Below are volume per atom, transverse speed of sound, longitudinal speed of sound and shear modulus of 9 crystals that contain silicon. All values were calculated with PET-MAD-S 1.6 using UPET.

| crystal | volume per atom (Å³) | transverse speed of sound (km/s) | longitudinal speed of sound (km/s) | shear modulus (GPa) |
|---|---|---|---|---|
| Ta4SiC3 (P6_3/mmc) | 12.312 | 2.89 | 5.24 | 111 |
| Si9GeSn2 (Fmm2) | 23.777 | 3.31 | 6.01 | 36 |
| ZrTiTa4Si12 (P2) | 14.517 | 4.13 | 6.56 | 130 |
| Si5Sn (P2_1/m) | 22.301 | 3.79 | 6.57 | 46 |
| ZrNb3Si4 (Pm) | 15.769 | 4.12 | 7.10 | 107 |
| Ti2V2Si3Ge (Pm) | 14.155 | 4.10 | 7.17 | 88 |
| NbVSiC (R3m) | 12.758 | 3.93 | 7.27 | 92 |
| MgZn3Si4N8 (P1) | 10.363 | 5.17 | 8.89 | 119 |
| SiC3N4 (Pm) | 7.416 | 7.93 | 12.75 | 211 |

Of all entries, Si9GeSn2 reaches the largest volume per atom (23.777 Å³), while SiC3N4 has the smallest (7.416 Å³). Crystals with a higher shear modulus mostly have a smaller volume per atom. ZrTiTa4Si12 and Ta4SiC3 go against this: ZrTiTa4Si12 has the higher shear modulus (130 GPa against 111 GPa), yet its volume per atom is larger, 14.517 Å³ against 12.312 Å³. Likewise, ZrNb3Si4 has a higher shear modulus than Ti2V2Si3Ge, with 107 GPa against 88 GPa, but a larger volume per atom, with 15.769 Å³ against 14.155 Å³. 3 entries contain carbon. Their volume per atom averages 10.829 Å³, compared with 16.814 Å³ for the others.